## A worked example: volumes per atom in crystals that contain tellurium

We calculated the volumes per atom of 8 crystals that contain tellurium with PBE, running the calculations in VASP 6.6.1. The table gathers the results. Note the difference in origin: the mean atomic mass follows from the formula, not from the calculations.

```
crystal	structure	mean atomic mass (u)	volume per atom (Å³)
Zn2CdTe3	P4mm	104	36.58
Al4B2Te3	P6/mmm	57	38.96
PtTe	R-3m	161	23.78
InSbTe3	P6/mmm	124	40.47
Pt2Te	rutile	173	23.62
WTe2	Pmn2_1	146	28.45
NaTe2	C222_1	93	33.60
GeSnTe3	R-3	115	33.04
```

Of all the crystals listed, InSbTe3 has the largest volume per atom and Pt2Te the smallest volume per atom, with 40.47 Å³ and 23.62 Å³. A crystal with a higher mean atomic mass will, more often than not, have a smaller volume per atom. Not every pair follows this rule. InSbTe3 has a higher mean atomic mass than NaTe2 (124 u against 93 u), yet its volume per atom is larger: 40.47 Å³ against 33.60 Å³. With PBE, calculated volumes are usually a little too large, and the densities are therefore slightly too low.